### Notes on crystals of space group P3m1: elastic constant C12 and shear modulus

Each row is one of 11 crystals of space group P3m1. The columns hold the elastic constant C12 and shear modulus. We calculated them in SevenNet with SevenNet-0.

| crystal | C12 (GPa) | shear modulus (GPa) |
|---|---|---|
| TiVMoN3 | 325.65 | 65.7 |
| Co3Cu4Pt | 171.60 | 47.0 |
| Al3AsN2 | 68.74 | 41.8 |
| TiAl2CoNi2 | 153.53 | 41.3 |
| In2NiAgPd | 84.80 | 20.3 |
| Al2GaSb2As | 35.97 | 19.7 |
| Ga3SbAs2 | 34.11 | 18.7 |
| Cd2SeS | 40.21 | 14.3 |
| Cu2ICl | 40.46 | 10.5 |
| Cd2TeS | 33.00 | 10.2 |
| AlIn2Bi3 | 24.88 | 10.0 |

Crystals with a higher shear modulus tend to have a higher elastic constant C12 as well. Take Al2GaSb2As and Cu2ICl. The shear modulus of Al2GaSb2As is higher, 19.7 GPa against 10.5 GPa. But its elastic constant C12 is lower, 35.97 GPa against 40.46 GPa. The highest shear modulus belongs to TiVMoN3 (65.7 GPa). The lowest shear modulus belongs to AlIn2Bi3 (10.0 GPa).